**On the product of resistivity and mean free path, c-axis Drude plasma energy and Young's modulus of crystals of space group R-3m that contain carbon**

For 9 crystals of space group R-3m that contain carbon, the product of resistivity and mean free path, c-axis Drude plasma energy and Young's modulus were calculated with PBEsol using VASP, and the results are gathered in the following table.

```
crystal,resistivity × mean free path (×10⁻¹⁶ Ω m²),c-axis Drude plasma energy (eV),Young's modulus (GPa)
TiTaC2,9.378,6.3,530.3
HfTaC2,10.063,6.5,533.2
ScNbC2,26.793,3.3,417.9
ZrAlC2,7.882,5.2,222.7
TiAlC2,8.473,4.5,260.6
ZrTaC2,10.274,6.4,498.2
Ti2GaC,15.803,2.5,245.0
Hf2GaC,16.514,2.8,240.9
TaNbC2,7.749,6.9,553.1
```

The highest Young's modulus in the table is found for TaNbC2, namely 553.1 GPa, and the lowest for ZrAlC2, namely 222.7 GPa. There is a general tendency for the c-axis Drude plasma energy to increase along with the Young's modulus: a higher Young's modulus usually goes together with a higher c-axis Drude plasma energy. ScNbC2 runs against this tendency: its Young's modulus of 417.9 GPa is higher than that of ZrAlC2 (222.7 GPa), yet its c-axis Drude plasma energy, 3.3 eV, is lower than the 5.2 eV found for ZrAlC2. No uniform trend in the Young's modulus is found along TiTaC2 530.3 GPa, ZrTaC2 498.2 GPa, HfTaC2 533.2 GPa, even though only one element is exchanged for the next one down its group. For the 4 crystals that contain tantalum, the Young's modulus averages 528.7 GPa, whereas for the remaining crystals it averages 277.4 GPa.